Each of the 15 crystals of space group R-3m in the table was calculated with MEAM in LAMMPS 22 Jul 2025, and the table gives the resulting elastic constant C44 and elastic constant C13.

| crystal | C44 (GPa) | C13 (GPa) |
|---|---|---|
| Co3Pd2 | 112.79 | 202.3 |
| CoCu | 56.83 | 147.2 |
| Co3Cu4 | 51.47 | 135.8 |
| AlNi | 119.26 | 130.1 |
| Cu4Pt | 43.09 | 118.5 |
| Fe4Ni | 41.78 | 116.8 |
| FePd | 30.84 | 114.7 |
| Ni4Pd | 68.15 | 111.9 |
| MnCo3 | 45.08 | 107.3 |
| MnCoNi6 | 13.34 | 93.5 |
| NiCu4 | 48.95 | 89.0 |
| Al4Co | 48.61 | 76.5 |
| MgAl7 | 28.78 | 53.3 |
| MgAl | 25.98 | 36.0 |
| Mg | 16.75 | 20.9 |

In elastic constant C44, the table spans from MnCoNi6, at 13.34 GPa, up to AlNi, at 119.26 GPa. There is a general tendency for a higher elastic constant C44 to go with a higher elastic constant C13. A departure from this pattern is seen for NiCu4 and Fe4Ni. Their elastic constants C44 are 48.95 GPa and 41.78 GPa, so NiCu4 has the higher elastic constant C44, but the elastic constants C13 are 89.0 GPa and 116.8 GPa, so the elastic constant C13 of NiCu4 is lower.